# Calculated defect formation energy, maximum shift of a host atom and outward shift of the neighbours of point defects in crystals that contain zinc

For 11 point defects in crystals that contain zinc, the table gives the defect formation energy, maximum shift of a host atom and outward shift of the neighbours, as calculated with SevenNet-0 in SevenNet.

```
crystal     crystal structure                                                              defect  defect formation energy (eV)  max. shift of a host atom (Å)  mean outward shift of neighbours (Å)
ZnAu                CsCl type                                 Zn-on-Au antisite, cell of 32 atoms                          0.84                            0.1                                 0.033
BaZnBO3F                  P-6                                         B vacancy, cell of 27 atoms                          9.13                            1.2                                -0.185
Zn2Hg2SeS3               P3m1                          Zn vacancy (site 2 of 2), cell of 31 atoms                          2.90                            0.2                                -0.011
Mg2Zn2CdO5                R3m                   Cd-on-Mg antisite (site 2 of 2), cell of 30 atoms                          3.34                            0.2                                 0.194
ZnS                     I-4m2  S vacancy, −1% biaxial strain in the (001) plane, cell of 31 atoms                          4.00                            0.4                                -0.398
Mg5Zn3O8                 C2/m                   Mg-on-Zn antisite (site 1 of 2), cell of 32 atoms                         -2.78                            0.0                                -0.031
MgZn2BeS4                 R3m                                        Mg vacancy, cell of 31 atoms                          4.84                            0.2                                -0.123
Mg3ZnO4                  R-3m                                 Mg-on-Zn antisite, cell of 32 atoms                         -2.78                            0.0                                -0.029
Zn3CdO4                  P3m1                           O vacancy (site 2 of 4), cell of 31 atoms                          4.27                            0.2                                 0.195
MgZnGa4O8               F-43m                                        Ga vacancy, cell of 27 atoms                          8.85                            0.3                                 0.210
MgZn2Cd3O6               P3m1                           O vacancy (site 4 of 6), cell of 35 atoms                          3.30                            0.5                                 0.353
```

The maximum shift of a host atom tends to be larger where the defect formation energy is higher. Counterexample: the Mg vacancy in MgZn2BeS4 and the O vacancy in MgZn2Cd3O6. Defect formation energy: 4.84 eV and 3.30 eV. Maximum shift of a host atom: 0.2 Å and 0.5 Å. So the Mg vacancy in MgZn2BeS4 has the higher defect formation energy and yet the smaller maximum shift of a host atom. Each defect is neutral, and any atom added or removed is exchanged with its pure element.